What follows is a table of 12 films that contain gallium together with their surface energy and work function, each value calculated with PBE in GPAW 26.7.0 with local orbitals.

| crystal | crystal structure | film | surface energy (J/m²) | work function (eV) |
|---|---|---|---|---|
| Ga5Sb2As3(100) | C2 | 4.7 Å | 0.79 | 4.024 |
| YGa2Pt2(100) | I4/mmm | 8.3 Å | 1.30 | 4.178 |
| ScGaAu(11-20) | P6_3mc | 4.4 Å | 1.23 | 4.189 |
| Ga2BiSb(11-20) | R3m | 6.7 Å | 0.41 | 4.191 |
| GaInSbAs(010) | Pmm2 | 19.8 Å | 0.42 | 4.285 |
| GaIn2Sb2As(010) | Imm2 | 13.5 Å | 0.41 | 4.315 |
| MnGaCo2(110) | Heusler | 4.0 Å | 2.28 | 4.334 |
| AlGaBiSb(11-20) | R3m | 6.7 Å | 0.45 | 4.344 |
| GaCo2As(001) | P2_1 | 9.4 Å | 1.36 | 4.344 |
| GaAlSb2(010) | Cm | 8.4 Å | 0.42 | 4.386 |
| GaFe3(111) | Cu3Au type | 6.3 Å | 2.22 | 4.650 |
| GaMo4S8(001) | F-43m | 14.7 Å | 0.43 | 5.157 |

Of the crystals in the table, GaMo4S8(001) has the largest work function, at 5.157 eV, and Ga5Sb2As3(100) the smallest work function, at 4.024 eV. The values for surface energy and work function appear unrelated in this table.